The following table lists 9 crystals that contain oxygen together with their band gaps, values that were obtained from r2SCAN+rVV10 calculations carried out in the unnamed code. The mean atomic mass requires no calculation, since it is fixed by the chemical formula alone.

```
crystal,band gap (eV),mean atomic mass (u)
HfO2 (P4_2/nmc),5.2,70.16
ZrO2 (Pbca),4.3,41.07
WO3 (Pm-3m),0.9,57.96
SrO (NiAs type),3.5,51.81
Ta2O5 (Pbam),2.7,63.13
CaO (P6_3/mmc),3.6,28.04
Sb2O3 (Fd-3m),3.4,58.30
LaAlO3 (R-3c),4.3,42.78
SnO2 (I4_1/amd),2.4,50.24
```

Within this set, HfO2 has the largest band gap, at 5.2 eV, whereas WO3 has the smallest band gap, at 0.9 eV. The mean atomic mass offers little guidance as to the band gap here, since the two show no clear connection across the table. A close match in mean atomic mass does not guarantee a similar band gap: WO3 and Sb2O3, with 57.96 u and 58.30 u, have a band gap of 0.9 eV and 3.4 eV respectively.